# A table of crystals that contain oxygen with their effective electron mass and mean nearest-neighbour distance

In the table, 7 crystals that contain oxygen appear with their effective electron mass and mean nearest-neighbour distance. Each value was calculated with PBE+D3(BJ) in the unnamed code.

```
crystal   structure  electron mass (mₑ)  mean nearest-neighbour distance (Å)
Bi2SI2O       P-4m2               0.210                                 2.87
Bi2SBr2O      P-4m2               0.239                                 2.81
Bi2SCl2O      P-4m2               0.284                                 2.78
MgSn5O6          Cm               0.320                                 2.13
MgGeO3         P4mm               0.239                                 1.87
NaHf2HO5         Cm               0.610                                 1.81
V2Mo2O11       R-3m               0.652                                 1.77
```

In this set, the effective electron mass ranged from 0.210 mₑ for Bi2SI2O to 0.652 mₑ for V2Mo2O11. When the crystals were compared by mean nearest-neighbour distance and by effective electron mass, a larger mean nearest-neighbour distance was mostly matched by a smaller effective electron mass. This did not hold for Bi2SCl2O and MgGeO3. Although the mean nearest-neighbour distance was larger for Bi2SCl2O (2.78 Å) than for MgGeO3 (1.87 Å), the effective electron mass of Bi2SCl2O (0.284 mₑ) was larger than that of MgGeO3 (0.239 mₑ).